**Crystals of four elements compared by mean nearest-neighbour distance, minimum optical phonon frequency and maximum zone-centre phonon frequency without LO shift**

For 19 crystals of four elements, the mean nearest-neighbour distance, minimum optical phonon frequency and maximum zone-centre phonon frequency without LO shift listed here come from calculations with SevenNet-0, carried out in SevenNet. One column stands apart: the mean atomic mass is read off the formula, not obtained from the calculations.

\begin{tabular}{lrrrrr}
\hline
crystal & structure & mean nearest-neighbour distance (Å) & min. optical phonon at Γ (cm⁻¹) & mean atomic mass (u) & max. phonon at Γ, no LO shift (cm⁻¹) \\
\hline
Y4ZrHfO10 & Amm2 & 2.1373 & 76.22 & 49.1 & 691 \\
ZrTi2TaO8 & Cmm2 & 1.9946 & 82.48 & 41.3 & 683 \\
HfNiSi2Ge2 & F222 & 2.6830 & -67.17 & 73.1 & 236 \\
Sr2ZrPbO6 & I4/m & 2.2222 & -112.79 & 57.0 & 706 \\
ScInSi2O7 & C2 & 1.7281 & 119.40 & 29.8 & 1106 \\
CoPdSiGe & Pm & 2.3426 & 88.34 & 66.5 & 378 \\
BaHf2PbO6 & Pmm2 & 2.1993 & 34.83 & 79.8 & 700 \\
Na2MnCoO4 & P-3m1 & 2.1410 & -333.88 & 28.0 & 473 \\
NbMnAlCo & F-43m & 2.5910 & 152.32 & 58.4 & 281 \\
Cs2SnPbF6 & P4/mmm & 2.6076 & -183.29 & 70.6 & 334 \\
TiSiN2O & Cm & 1.7330 & 134.51 & 24.0 & 997 \\
CoNi2Pt2Si4 & P3m1 & 2.3075 & 45.82 & 75.4 & 414 \\
Sc2InBN4 & P4/mmm & 1.8605 & -528.55 & 33.9 & 1098 \\
Fe2Co3Cu2Pt7 & P4mm & 2.6513 & 23.83 & 127.2 & 244 \\
Sr2CaHf2O7 & I4mm & 2.1708 & -116.41 & 57.0 & 739 \\
AlInSbN & R3m & 2.1405 & 29.95 & 69.4 & 583 \\
Na2PrTe2F & Cmmm & 2.8554 & -55.08 & 76.8 & 165 \\
Zn2AlGa3O8 & R-3m & 1.9727 & 115.84 & 35.4 & 671 \\
CoIrRu2Si8 & R-3m & 2.3727 & 33.19 & 56.5 & 336 \\
\hline
\end{tabular}

ScInSi2O7 has the smallest mean nearest-neighbour distance in the table (1.7281 Å), and Na2PrTe2F the largest (2.8554 Å). Broadly speaking, a larger mean nearest-neighbour distance goes hand in hand with a lower maximum zone-centre phonon frequency without LO shift in this table.

The comparison between Sr2CaHf2O7 and Zn2AlGa3O8 breaks the pattern. The mean nearest-neighbour distance is 2.1708 Å for Sr2CaHf2O7 and 1.9727 Å for Zn2AlGa3O8, but the maximum zone-centre phonon frequency without LO shift of Sr2CaHf2O7, 739 cm⁻¹, is higher than the 671 cm⁻¹ found for Zn2AlGa3O8. Also at odds with the trend are Sr2ZrPbO6 and AlInSbN. The mean nearest-neighbour distance of Sr2ZrPbO6 is larger (2.2222 Å against 2.1405 Å for AlInSbN), and yet AlInSbN shows a maximum zone-centre phonon frequency without LO shift of 583 cm⁻¹ while that of Sr2ZrPbO6 is 706 cm⁻¹, so it is Sr2ZrPbO6 whose maximum zone-centre phonon frequency without LO shift is higher. The table lists phonon frequencies, and where one of them is negative, it represents an imaginary frequency. That is a sign that this form of the structure is not stable. It is worth keeping in mind that such calculations do not reveal whether every one of these crystals can be synthesised. Some are known only as theoretical structures.